For 11 point defects in crystals that contain sulfur, I calculated the maximum shift of a host atom, gap between filled and empty levels, defect formation energy and outward shift of the neighbours with PBE as implemented in VASP. The results are collected in the following table.

| crystal | crystal structure | defect | max. shift of a host atom (Å) | gap between filled and empty levels (eV) | defect formation energy (eV) | mean outward shift of neighbours (Å) |
|---|---|---|---|---|---|---|
| KSbS2 | C2/c | Sb vacancy, cell of 31 atoms | 1.304 | 0.00 | 2.354 | 1.11 |
| CsLiH4SO5 | Cm | H vacancy (site 2 of 3), cell of 23 atoms | 1.157 | 0.31 | 2.698 | 0.36 |
| NiH2SO5 | C2/c | H vacancy, cell of 35 atoms | 0.215 | 0.17 | 2.112 | 0.14 |
| Sn3Te2S | P-3m1 | Te-on-S antisite, cell of 24 atoms | 0.142 | 0.02 | 0.351 | 0.14 |
| WSeS | – | S-on-W antisite, sheet, cell of 36 atoms | 0.186 | 0.08 | 6.080 | 0.07 |
| Ge3SnSe3S | R3m | Ge vacancy (next to 3 S and 3 Se), cell of 31 atoms | 0.459 | 0.00 | 0.542 | 0.04 |
| KInS2 | R-3m | In-on-K antisite, cell of 28 atoms | 0.029 | 1.53 | 1.705 | −0.01 |
| Sr4Se3S | Pm-3m | S-on-Se antisite, cell of 32 atoms | 0.049 | 2.32 | −0.150 | −0.05 |
| Mg2SeS | P-4m2 | S-on-Se antisite, cell of 32 atoms | 0.093 | 2.74 | −0.333 | −0.09 |
| ZnHgS2 | R3m | Zn-on-Hg antisite, cell of 28 atoms | 0.212 | 0.49 | −1.473 | −0.18 |
| Zn2SeS | P3m1 | Se vacancy, −3% biaxial strain in the (0001) plane, cell of 35 atoms | 0.600 | 1.74 | 2.414 | −0.26 |

The gap between filled and empty levels and the outward shift of the neighbours mostly move in opposite directions in this table: a larger gap between filled and empty levels usually goes with a smaller outward shift of the neighbours. This does not hold for the H vacancy in CsLiH4SO5 and the Ge vacancy in Ge3SnSe3S. Although the gap between filled and empty levels of the H vacancy in CsLiH4SO5 is larger (0.31 eV compared with 0.00 eV), its outward shift of the neighbours of 0.36 Å is larger than the 0.04 Å of the Ge vacancy in Ge3SnSe3S.

The outward shift of the neighbours ranges from −0.26 Å for the Se vacancy in Zn2SeS to 1.11 Å for the Sb vacancy in KSbS2. Separating the 5 crystals that contain selenium from the rest gives mean outward shifts of the neighbours of −0.06 Å and 0.26 Å, respectively.